# Volume per atom, density of states near the Fermi level and density in crystals of space group P-6m2

I ran optB88-vdW calculations in SIESTA 5.4.2 for 10 crystals of space group P-6m2, and the table collects the resulting volume per atom, density of states near the Fermi level and density.

| crystal | volume per atom (Å³) | DOS within 0.2 eV of the Fermi level (states/eV per atom) | density (g/cm³) |
|---|---|---|---|
| BeSiN2 | 9.825 | 0.12 | 2.8 |
| Ti2SeSO | 15.481 | 0.71 | 4.8 |
| Ga2BiCl | 30.401 | 0.27 | 5.2 |
| ScV2BrN2 | 13.224 | 0.76 | 5.3 |
| Ga2BiBr | 32.143 | 0.26 | 5.5 |
| Ga2BiI | 35.035 | 0.30 | 5.6 |
| Ni2SeSO | 13.905 | 0.79 | 5.8 |
| Ga2NiSnO6 | 11.689 | 0.13 | 5.9 |
| NbWTe4 | 27.215 | 0.55 | 8.0 |
| Fe7Ru | 10.717 | 1.19 | 9.5 |

In this table I find no clear connection between the density of states near the Fermi level and the volume per atom. Averaging the volume per atom gives 32.526 Å³ for the 3 crystals that contain bismuth and 14.579 Å³ for all the others. If I sort the table by volume per atom, Ga2BiI comes out on top at 35.035 Å³ and BeSiN2 at the bottom at 9.825 Å³. In the series Ga2BiCl 30.401 Å³, Ga2BiBr 32.143 Å³, Ga2BiI 35.035 Å³, one element is replaced by its heavier neighbour in the same group each time, and the volume per atom goes up each time.